# Calculated surface energy and minimum direct gap of films with (0001) faces

This table collects 7 films with (0001) faces together with their surface energy and minimum direct gap. The values come from calculations with PBE, run in FLEUR MaX-R8.1.

\begin{tabular}{lrrrr}
\hline
crystal & crystal structure & film & surface energy (J/m²) & minimum direct gap (eV) \\
\hline
HfC(0001) & P6\_3/mmc & 7.0 Å & 1.62 & 0.90 \\
In2O3(0001) & R-3c & 9.8 Å & 1.02 & 1.35 \\
MgO(0001) & P6\_3/mmc & 6.3 Å & 0.78 & 3.56 \\
AlN(0001) & P6\_3/mmc & 12.6 Å & 0.77 & 3.38 \\
Y2O3(0001) & P-3m1 & 11.8 Å & 0.69 & 4.21 \\
La2O3(0001) & P-3m1 & 18.6 Å & 0.63 & 3.98 \\
LaCl3(0001) & P6\_3/m & 8.8 Å & 0.27 & 3.64 \\
\hline
\end{tabular}

- The minimum direct gap and the surface energy tend to move in opposite directions: where the minimum direct gap is larger, the surface energy is mostly lower.
- Y2O3(0001) and LaCl3(0001) go against this. With 4.21 eV, Y2O3(0001) has the larger minimum direct gap (for LaCl3(0001) it is 3.64 eV), but the surface energy of Y2O3(0001), 0.69 J/m², is higher than that of LaCl3(0001), 0.27 J/m².
- The highest surface energy belongs to HfC(0001) (1.62 J/m²), and the lowest to LaCl3(0001) (0.27 J/m²).